Each row gives mean nearest-neighbour distance, density of states near the Fermi level and formation energy for one of 15 crystals that contain lead. The values come from PBEsol calculations in VASP.

```
crystal	mean nearest-neighbour distance (Å)	DOS within 0.2 eV of the Fermi level (states/eV per atom)	formation energy (eV/atom)
ZrPb2O (Cmmm)	2.60	0.62	-0.51
Ga3Pb2S2 (R-3m)	2.81	0.55	0.03
Mg2SiPb (P6_3/mmc)	2.94	0.52	0.34
CaRuPbO4 (I4mm)	2.07	0.46	-1.62
YNiPb3 (Cmmm)	2.69	0.43	-0.14
HfNbSnPbO6 (F-43m)	2.18	0.41	-2.30
Si7Pb3 (I-4m2)	2.51	0.32	0.21
Ge2Pb3C (I-4m2)	2.55	0.31	0.80
CdAg5Pb2 (Pmm2)	2.91	0.28	0.05
Ge3Pb4C (Amm2)	2.52	0.27	0.68
Co2PtPbO4 (P2/m)	1.97	0.27	-0.93
Pb2TeS (Imma)	2.99	0.23	-0.26
SnPb (Pmma)	2.89	0.19	0.18
HfCuPbO4 (I4mm)	2.07	0.12	-1.94
GePb5C4 (Imm2)	2.34	0.11	1.29
```

The density of states near the Fermi level does not follow the formation energy in any clear way in these data. Averaged over the 3 crystals that contain germanium, the density of states near the Fermi level is 0.23 states/eV per atom. Over the remaining crystals it is 0.37 states/eV per atom. ZrPb2O and GePb5C4 mark the two ends of the density of states near the Fermi level range. The value is 0.62 states/eV per atom for ZrPb2O and 0.11 states/eV per atom for GePb5C4.